Films with (001) faces, calculated surface energy and ionisation energy

Calculations with r2SCAN in VASP 6.6.1 were carried out for 12 films with (001) faces. The table lists the resulting surface energy and ionisation energy.

| crystal | crystal structure | film | surface energy (J/m²) | ionisation energy (eV) |
|---|---|---|---|---|
| MoPbO4(001) | I4_1/a | 9.0 Å | 0.4 | 7.21 |
| TiO2(001) | rutile | 5.9 Å | 1.3 | 7.11 |
| In2O3(001) | C2/m | 19.8 Å | 1.0 | 6.71 |
| PbF2(001) | Pnma | 11.5 Å | 0.3 | 6.60 |
| AuTeI(001) | P2_1/c | 10.7 Å | 0.2 | 6.20 |
| GaAs(001) | Pa-3 | 7.1 Å | 0.3 | 5.49 |
| CdO(001) | rock salt | 16.5 Å | 0.8 | 5.00 |
| RuS2(001) | Pnnm | 9.0 Å | 1.6 | 4.97 |
| NaSbO2(001) | C2/c | 6.6 Å | 0.5 | 4.95 |
| YbTe(001) | rock salt | 15.6 Å | 0.4 | 4.86 |
| PbSe(001) | rock salt | 15.5 Å | 0.2 | 4.61 |
| ScBN2(001) | C2/m | 14.6 Å | 0.7 | 4.24 |

The ionisation energy did not follow the surface energy in any evident way.